The minimum direct gaps of crystals of space group Cm

The following table holds results for 13 crystals of space group Cm, namely their minimum direct gaps. These were computed with LDA in GPAW. The crystal structures used here were relaxed beforehand with r2SCAN+D3(BJ). Unlike the other columns, the mean atomic mass needs no calculation, since it is fixed by the formula alone.

```
crystal,mean atomic mass (u),minimum direct gap (eV)
Ga4TeSeS2,68.70,0.9
Bi2Sb4Te8Se,133.65,0.2
Mo2SeS3,61.18,1.4
Bi2Sb4Te9,136.89,0.2
SnSeS,76.58,0.8
Zr2Se3S,75.24,0.3
ZrSn2Se3S3,73.53,0.5
W2MoS6,72.89,1.0
In8Te2Se3S3,94.18,0.3
Ti2Sn3Se5S5,67.13,0.5
AlB7N8,13.42,2.0
Mo2TeS3,69.28,1.3
WMoS4,68.01,1.6
```

The 4 crystals that contain molybdenum have a mean minimum direct gap of 1.3 eV, against 0.6 eV for the rest. In this table, a larger minimum direct gap mostly goes along with a lower mean atomic mass. This does not hold for W2MoS6 and Ti2Sn3Se5S5. Although W2MoS6 has the larger minimum direct gap of the two (1.0 eV against 0.5 eV), its mean atomic mass is higher, at 72.89 u against 67.13 u.